6 crystals of four elements were calculated with PBEsol+D3 in SIESTA 5.4.2. The table gives their minimum direct gaps. The crystal structures had been relaxed with HSE06 before these calculations. The mean atomic mass is not a calculated result. It follows from the formula.

```
crystal              minimum direct gap (eV)  mean atomic mass (u)
InCuSi2O6 (R3)                           0.6                  33.1
InGaZnO4 (R3m)                           1.3                  44.8
Mg2Zn2HgSe5 (I-4m2)                      1.0                  77.5
In4CdP4S (R3m)                           0.6                  72.8
SrAlGaSe4 (P4/nbm)                       2.1                  71.5
AlCdAsSe (R3m)                           1.1                  73.3
```

Sorting by minimum direct gap gives no recognizable pattern in mean atomic mass. Averaged over the 3 crystals that contain indium, the minimum direct gap is 0.8 eV. The remaining entries average 1.4 eV.